**Crystals that contain rubidium compared by densities**

For 8 crystals that contain rubidium, the densities were calculated with SevenNet-l3i5+D3(BJ) in SevenNet 0.13.0, and the results are collected below. Unlike the other columns, the mean atomic mass is not calculated but taken from the chemical formula.

| crystal | structure | density (g/cm³) | mean atomic mass (u) |
|---|---|---|---|
| RbI | CsCl type | 4.182 | 106.18 |
| Rb2PtGe2 | P-3m1 | 4.210 | 102.26 |
| Rb2PtSi2 | P-3m1 | 3.580 | 84.44 |
| RbBr | CsCl type | 3.942 | 82.69 |
| Rb2PtC2 | P-3m1 | 4.963 | 78.01 |
| Rb2S3 | Cmc2_1 | 3.017 | 53.42 |
| Rb2KAsCl6 | Fm-3m | 2.614 | 49.77 |
| Rb3TaO8 | I-42m | 4.607 | 47.11 |

The density does not follow the mean atomic mass in any clear way here.